**Estimated Vickers hardness, density and transverse speed of sound of crystals that contain indium**

We ran PET-MAD-S 1.6+D3(BJ) calculations in UPET for 11 crystals that contain indium. The table shows the resulting estimated Vickers hardness, density and transverse speed of sound.

| crystal | structure | estimated Vickers hardness (GPa) | density (g/cm³) | transverse speed of sound (km/s) |
|---|---|---|---|---|
| Al2InAsP2 | P3m1 | 6 | 3.732 | 3.20 |
| AlGa3In2P6 | C2 | 6 | 4.163 | 3.18 |
| GaIn3P4 | P-43m | 5 | 4.671 | 2.75 |
| AlGaIn2As2P2 | Fmm2 | 5 | 4.685 | 2.74 |
| InP | wurtzite | 4 | 4.774 | 2.49 |
| In3AsP2 | Cm | 4 | 5.080 | 2.37 |
| AlGaIn4As6 | Cm | 4 | 5.345 | 2.36 |
| AlGa3In4Sb8 | I-4m2 | 4 | 5.513 | 2.06 |
| GaIn4As5 | Imm2 | 4 | 5.593 | 2.22 |
| Ga3In3Sb2As4 | Cm | 4 | 5.594 | 2.30 |
| InSb | wurtzite | 3 | 5.712 | 1.89 |

In this table, the density tends to drop as the transverse speed of sound rises. Compare Ga3In3Sb2As4 (transverse speed of sound 2.30 km/s, density 5.594 g/cm³) with AlGa3In4Sb8 (transverse speed of sound 2.06 km/s, density 5.513 g/cm³). Here the crystal with the higher transverse speed of sound has the higher density.